### Results for crystals that contain iodine: transverse speed of sound, mean nearest-neighbour distance and elastic constant C11

This table gives the transverse speed of sound, mean nearest-neighbour distance and elastic constant C11 for 18 crystals that contain iodine. The values come from calculations with PET-MAD-S 1.6, done in UPET. The mean atomic mass follows directly from the formula. No calculation is needed for it.

```
crystal,structure,transverse speed of sound (km/s),mean atomic mass (u),mean nearest-neighbour distance (Å),C11 (GPa)
RbI3,I4/mmm,0.97,116.5,3.4145,37
Rb2PtI6,Fm-3m,1.10,125.3,2.9879,17
RbPbI3,cubic perovskite,1.22,134.7,3.4232,39
InI,CsCl type,1.23,120.9,3.6597,33
CsPbI3,cubic perovskite,1.24,144.2,3.4364,37
CsI,CsCl type,1.35,129.9,3.9838,25
NaAgIBr,R3m,1.37,84.4,2.9692,40
CsKICl,R3m,1.45,83.6,3.3793,21
Pb2IN,R-3m,1.49,138.8,2.8322,72
RbSr2AsI2,P-6m2,1.54,98.2,3.3549,32
LaSc2S4I,P4/mmm,1.60,60.5,2.6169,78
CsGeI2Br,P4/mmm,1.61,107.8,3.1099,44
CsGeI2Cl,P4/mmm,1.68,99.0,3.0417,46
K3SI,R3,1.68,55.3,3.1594,20
KSr2AsI2,P-6m2,1.69,90.5,3.3093,36
Li3SI,R3,2.22,36.0,2.5156,44
Li4IN,R-3m,2.78,28.1,2.1605,69
ScV2IN2,P-6m2,3.44,50.3,2.1461,234
```

The mean atomic mass and the transverse speed of sound tend to move in opposite directions. Where the mean atomic mass is higher, the transverse speed of sound is mostly lower. Pb2IN does not fit the pattern when set beside RbI3. Its mean atomic mass is higher (138.8 u against 116.5 u). Its transverse speed of sound is higher (1.49 km/s against 0.97 km/s). Likewise, CsGeI2Br has a higher mean atomic mass than NaAgIBr (107.8 u and 84.4 u). Its transverse speed of sound does not follow. It is higher, with 1.61 km/s for CsGeI2Br and 1.37 km/s for NaAgIBr. The transverse speed of sound is highest for ScV2IN2, with 3.44 km/s. It is lowest for RbI3, with 0.97 km/s. Among the crystals, 3 contain nitrogen. Their mean transverse speed of sound is 2.57 km/s, against 1.46 km/s for the rest.